### Crystals of three elements compared by maximum atomic spin moment and mean nearest-neighbour distance

The following table gives calculated maximum atomic spin moment and mean nearest-neighbour distance for 9 crystals of three elements. The calculations used HSEsol and were carried out in the unnamed plane-wave code.

| crystal | max. spin moment of an atom (μB) | mean nearest-neighbour distance (Å) |
|---|---|---|
| TiVO4 (P2_12_12_1) | 0.81 | 1.81 |
| Cr2AlN (P6_3/mmc) | 2.40 | 2.17 |
| Zn2Ni5Cu (I4/mmm) | 0.83 | 2.48 |
| Fe2CoSn (F-43m) | 3.14 | 2.59 |
| Fe2PtSn (F-43m) | 3.34 | 2.68 |
| Fe2NiPt5 (I4/mmm) | 3.78 | 2.69 |
| Fe2CoPt5 (I4/mmm) | 3.70 | 2.70 |
| Fe2PdPt5 (I4/mmm) | 3.82 | 2.72 |
| MnFe2Pt5 (I4/mmm) | 4.35 | 2.73 |

Of the crystals listed, MnFe2Pt5 has the largest maximum atomic spin moment (4.35 μB) and TiVO4 has the smallest maximum atomic spin moment (0.81 μB). Sorting by mean nearest-neighbour distance and by maximum atomic spin moment gives broadly similar orders, since crystals with a larger mean nearest-neighbour distance tend to have a larger maximum atomic spin moment. When Zn2Ni5Cu and Cr2AlN are compared, the tendency is reversed: Zn2Ni5Cu has the larger mean nearest-neighbour distance, 2.48 Å against 2.17 Å, yet its maximum atomic spin moment is smaller, 0.83 μB against 2.40 μB. Splitting the table by whether the crystals contain iron gives a mean maximum atomic spin moment of 3.69 μB for those 6 crystals and 1.35 μB for the rest.